Each of the 10 crystals of the CdI2 type in this table has its density of states near the Fermi level and Fermi velocity from a PBEsol calculation run in Quantum ESPRESSO.

```
crystal,DOS within 0.2 eV of the Fermi level (states/eV per atom),mean Fermi velocity (×10⁵ m/s)
CaSi2,0.20,6.58
Cu2Pt,0.35,8.42
MgAl2,0.36,11.58
Al2Pb,0.48,12.08
NiTe2,0.53,6.07
RhTe2,0.54,6.37
V2N,0.55,4.06
Nb2Ge,0.57,5.03
Cu2Ir,0.66,4.47
MnCo2,1.53,2.88
```

Of all the crystals listed, MnCo2 has the highest density of states near the Fermi level (1.53 states/eV per atom) and CaSi2 the lowest density of states near the Fermi level (0.20 states/eV per atom). In most rows, Fermi velocity and density of states near the Fermi level pull in opposite directions: a higher Fermi velocity usually comes with a lower density of states near the Fermi level. The rule does not hold for every pair. Al2Pb has a higher Fermi velocity than CaSi2 (12.08 ×10⁵ m/s against 6.58 ×10⁵ m/s), yet a higher density of states near the Fermi level (0.48 states/eV per atom against 0.20 states/eV per atom).